### Data: substitution energy, distance to the site's neighbours and change in volume per atom of hafnium-doped crystals that contain carbon

Below are substitution energy, distance to the site's neighbours and change in volume per atom for 6 hafnium-doped crystals that contain carbon. The values were computed with SevenNet-l3i5, using SevenNet.

| crystal | crystal structure | defect | substitution energy (eV) | mean distance to neighbours (Å) | change in volume (%) |
|---|---|---|---|---|---|
| TiNbAlC | P-3m1 | Hf-doped, cell of 32 atoms | 0.23 | 2.205 | 1.255 |
| TiC | rock salt | Hf-doped, cell of 32 atoms | 0.20 | 2.230 | 1.734 |
| Ta2Nb2C3 | R3m | Hf-doped, cell of 28 atoms | −0.45 | 2.243 | 0.977 |
| CrMoC2 | P6_3/mmc | Hf-doped, cell of 32 atoms | −0.51 | 2.247 | 1.083 |
| TaNbC2 | P4/mmm | Hf-doped, cell of 32 atoms | −1.23 | 2.258 | 0.540 |
| NbW2CN2 | P3m1 | Hf-doped, cell of 24 atoms | −0.82 | 2.297 | 0.653 |

The substitution energy of Hf-doped TiNbAlC, 0.23 eV, is the highest in the table. That of Hf-doped TaNbC2, −1.23 eV, is the lowest. In most cases, the higher the substitution energy, the smaller the distance to the site's neighbours. Compare Hf-doped NbW2CN2 and Hf-doped TaNbC2: substitution energy −0.82 eV against −1.23 eV, distance to the site's neighbours 2.297 Å against 2.258 Å. Here the higher substitution energy comes with a distance to the site's neighbours that is larger. Defect energies are for neutral defects, with atoms exchanged with the pure elements.